**Results for crystals of three elements: mean nearest-neighbour distance and formation energy**

This page gives calculated mean nearest-neighbour distance and formation energy for 13 crystals of three elements. The calculations were done in SIESTA 5.4.2 at the PBEsol level.

\begin{tabular}{lrrr}
\hline
crystal & structure & mean nearest-neighbour distance (Å) & formation energy (eV/atom) \\
\hline
MgZnO2 & Pmmn & 2.11 & -2.208 \\
InCu4Ag & P-6m2 & 2.52 & 0.142 \\
InAu4Bi & R3 & 2.88 & -0.062 \\
Hf2CN & R-3m & 2.28 & -1.672 \\
Pd2As3P & P1 & 2.36 & -0.268 \\
Al2CoAg & P4/mmm & 2.55 & -0.346 \\
Ni4Bi3Sb & P-3m1 & 2.61 & 0.039 \\
ScInO3 & P2/m & 2.11 & -2.651 \\
CdHg3S4 & P-43m & 2.54 & -0.400 \\
TiNb5C5 & Cm & 2.13 & -0.780 \\
HfWO4 & P-42\_1m & 2.00 & -2.707 \\
MgSiN2 & R-3m & 1.99 & -1.259 \\
Ni2SeS & R3m & 2.26 & -0.373 \\
\hline
\end{tabular}

On the whole, the mean nearest-neighbour distance and the formation energy go up together: a larger mean nearest-neighbour distance tends to come with a higher formation energy. ScInO3 and MgSiN2 do not follow this. The mean nearest-neighbour distance of ScInO3 is larger (2.11 Å versus 1.99 Å), but its formation energy of −2.651 eV/atom is lower than the −1.259 eV/atom of MgSiN2. The largest mean nearest-neighbour distance in the table belongs to InAu4Bi (2.88 Å), the smallest mean nearest-neighbour distance to MgSiN2 (1.99 Å). For Hf2CN and Ni2SeS the mean nearest-neighbour distance is nearly the same (2.28 Å vs. 2.26 Å), but the formation energy differs noticeably (−1.672 eV/atom vs. −0.373 eV/atom).